Computed maximum shift of a host atom, outward shift of the neighbours and defect formation energy across cobalt vacancies

Here are maximum shift of a host atom, outward shift of the neighbours and defect formation energy for 8 cobalt vacancies. Every value was calculated with PBE, using Quantum ESPRESSO 7.5.

\begin{tabular}{lrrrrr}
\hline
crystal & crystal structure & defect & max. shift of a host atom (Å) & mean outward shift of neighbours (Å) & defect formation energy (eV) \\
\hline
Sr2Co2O5 & P4/mmm & Co vacancy (14-fold site), cell of 35 atoms & 0.2 & 0.19 & 2.25 \\
CoNiCu & P3m1 & Co vacancy, cell of 26 atoms & 0.1 & -0.02 & 1.43 \\
Co & I4/mmm & Co vacancy, +2.4\% biaxial strain in the (001) plane, cell of 26 atoms & 0.0 & 0.00 & 1.85 \\
Al3Co & P4/mmm & Co vacancy, cell of 31 atoms & 0.1 & -0.03 & 1.38 \\
Co3Sn2S2 & R-3m & Co vacancy, cell of 27 atoms & 0.2 & -0.17 & 0.52 \\
Nb4CoP & P4/mcc & Co vacancy, cell of 23 atoms & 0.1 & -0.02 & 2.67 \\
CoSi & P2\_13 & Co vacancy, cell of 31 atoms & 0.1 & -0.04 & 1.41 \\
ScCo2 & cubic Laves & Co vacancy, cell of 23 atoms & 0.0 & -0.02 & 1.95 \\
\hline
\end{tabular}

The largest outward shift of the neighbours in the table belongs to the Co vacancy in Sr2Co2O5 at 0.19 Å, and the smallest to the Co vacancy in Co3Sn2S2 at -0.17 Å. There is a tendency for outward shift of the neighbours and defect formation energy to rise together: where the outward shift of the neighbours is larger, the defect formation energy is usually higher too. An exception shows up with the Co vacancy in Co, whose outward shift of the neighbours of 0.00 Å is larger than that of the Co vacancy in Nb4CoP (-0.02 Å). Its defect formation energy, 1.85 eV, is nonetheless lower than the 2.67 eV of the Co vacancy in Nb4CoP.

Each defect is neutral, and the energies assume atoms are exchanged with the pure elements.